This page gathers minimum direct gap and electron affinity for 9 films with (010) faces. None of these numbers are measured. They come from PBEsol+D3 calculations run in GPAW. The geometries come from an earlier relaxation with PBE.

| crystal | crystal structure | film | minimum direct gap (eV) | electron affinity (eV) |
|---|---|---|---|---|
| CaMgC4(010) | Cm | 5.5 Å | 2.4 | 3.51 |
| SnSiO4(010) | Cmmm | 6.5 Å | 1.6 | 6.02 |
| Ga2Te3(010) | Cc | 6.4 Å | 0.8 | 4.47 |
| GaIn2AsP2(010) | Imm2 | 8.3 Å | 0.9 | 4.13 |
| GaIn4As5(010) | Imm2 | 10.8 Å | 0.6 | 4.23 |
| LiBC5(010) | Amm2 | 7.6 Å | 1.6 | 4.51 |
| AlGa3As2P2(010) | Cm | 6.0 Å | 0.5 | 4.88 |
| Sb4Te3Se3(010) | C2/m | 8.3 Å | 1.0 | 3.85 |
| Zn3CdHg2Se6(010) | Cm | 6.3 Å | 1.3 | 4.42 |

We do not see any clear link between electron affinity and minimum direct gap for these crystals.